Calculated mean nearest-neighbour distance and formation energy of crystals that contain gallium

UPET was used with PET-OMat-S to calculate the mean nearest-neighbour distance and formation energy of 12 crystals that contain gallium. The table gives the results.

```
crystal            mean nearest-neighbour distance (Å)  formation energy (eV/atom)
GaCu2Ag (F-43m)                                 2.6448                      0.0252
GaMo3 (Cmmm)                                    2.7049                      0.0103
AlGaBiP (P1)                                    2.4963                     −0.1086
GaAl3As4 (Pm-3m)                                2.6628                     −0.1413
Ga5Sb4As (R3m)                                  2.6273                     −0.1614
YMnGa (P4/nmm)                                  2.7102                     −0.3341
AlGa2InP4 (Pm)                                  2.4034                     −0.4050
AlGaAsP (C2)                                    2.4175                     −0.4570
Al2Ga2AsP3 (P3m1)                               2.3991                     −0.4764
SrGaNi2Si (I4mm)                                2.5018                     −0.4788
Al2Ga2AsN3 (Pm)                                 1.9942                     −0.5345
Ga2CdS4 (Cccm)                                  2.3909                     −0.5349
```

Crystals with a larger mean nearest-neighbour distance mostly have a higher formation energy as well. YMnGa and GaCu2Ag break the tendency. With 2.7102 Å, the mean nearest-neighbour distance of YMnGa is larger than the 2.6448 Å of GaCu2Ag. Its formation energy, −0.3341 eV/atom, is lower than the 0.0252 eV/atom of GaCu2Ag. The mean nearest-neighbour distance is largest for YMnGa and smallest for Al2Ga2AsN3. The values are 2.7102 Å and 1.9942 Å.